Listed below are the minimum direct gaps of 12 crystals of three elements. The numbers come from calculations with HSE06 as the method and VASP 6.6.1 as the code. Before these calculations, the crystal structures had been relaxed with r2SCAN. The mean atomic mass is given for reference and is obtained from the formula alone.

| crystal | structure | mean atomic mass (u) | minimum direct gap (eV) |
|---|---|---|---|
| HfGeS4 | I4_1/a | 63.2 | 1.45 |
| BaZrS3 | Pnma | 64.9 | 1.60 |
| BaSbH | R3m | 86.7 | 1.68 |
| KFeSe2 | C2/c | 63.2 | 2.22 |
| MgZn4O5 | I-4m2 | 36.6 | 2.77 |
| BaAgF3 | cubic perovskite | 60.4 | 3.65 |
| AlAgO2 | R-3m | 41.7 | 4.19 |
| Zr3SnO8 | Immm | 43.4 | 4.24 |
| LiGaS2 | I-42d | 35.2 | 4.26 |
| Lu2Ti2O7 | Fd-3m | 50.7 | 4.29 |
| GaAl3N4 | P-43m | 25.8 | 4.66 |
| Zr3HfO8 | Amm2 | 48.3 | 5.90 |

- In the minimum direct gap column, the top value is found for Zr3HfO8 and the bottom value for HfGeS4, 5.90 eV and 1.45 eV respectively.
- In most pairs of crystals, the one with the larger minimum direct gap has the lower mean atomic mass.
- The minimum direct gap of Lu2Ti2O7 is larger than that of MgZn4O5, 4.29 eV compared with 2.77 eV, and still its mean atomic mass is higher: 50.7 u for Lu2Ti2O7, 36.6 u for MgZn4O5.